# Crystals that contain oxygen: band gap and mean nearest-neighbour distance

The table covers 9 crystals that contain oxygen. Its columns give the band gap and mean nearest-neighbour distance, computed with r2SCAN in the unnamed code. Mean atomic mass comes from the chemical formula alone. No calculation was needed for it.

| crystal | structure | band gap (eV) | mean nearest-neighbour distance (Å) | mean atomic mass (u) |
|---|---|---|---|---|
| InCuO2 | R3m | 0.0 | 2.05 | 52.6 |
| Zn5CdO6 | Cm | 0.9 | 1.98 | 44.6 |
| Ru2SnPbO6 | P4/mmm | 0.0 | 2.13 | 62.4 |
| LiTaO3 | Cmcm | 4.3 | 1.90 | 47.2 |
| KNa2AsO4 | I-42m | 4.4 | 1.98 | 28.0 |
| GdScO3 | Pnma | 4.4 | 2.13 | 50.0 |
| YB3O6 | Ibam | 5.6 | 1.47 | 21.7 |
| Sr2ZrTaO6 | I4/m | 0.0 | 2.15 | 54.3 |
| ZnO | R3m | 1.2 | 1.97 | 40.7 |

Compare the band gap with the mean atomic mass. In most cases the crystal whose band gap is larger has the lower mean atomic mass. GdScO3 is an exception. Its band gap is larger than that of ZnO (4.4 eV against 1.2 eV). Yet its mean atomic mass is higher: 50.0 u against 40.7 u.